**Elastic constant C44, bulk modulus and density of crystals that contain strontium**

We start with a table of 7 crystals that contain strontium. Its columns show the elastic constant C44, bulk modulus and density, each calculated with SevenNet at the SevenNet-0 level.

```
crystal,structure,C44 (GPa),bulk modulus (GPa),density (g/cm³)
Rb2Ba3Sr3,R3m,5.4,17,2.764
SrS2,I4/mcm,14.6,42,3.444
Sr2CaO3,P-3m1,55.0,86,4.429
Ba4SrO5,I4/mmm,31.8,66,5.602
Sr2CuTeO6,Fm-3m,65.3,109,5.939
BaSrHfTiO6,P4/nmm,93.3,162,6.648
Sr2TaSnO6,P4/mmm,51.6,132,6.815
```

Of the crystals in the table, BaSrHfTiO6 has the highest bulk modulus, at 162 GPa, and Rb2Ba3Sr3 has the lowest, at 17 GPa. There is a tendency here: the higher the bulk modulus, the higher the density. It does not hold for every pair. Not every pair follows this. The density of Sr2CaO3 (4.429 g/cm³) is lower than that of Ba4SrO5 (5.602 g/cm³), even though Sr2CaO3 has a higher bulk modulus, 86 GPa against 66 GPa.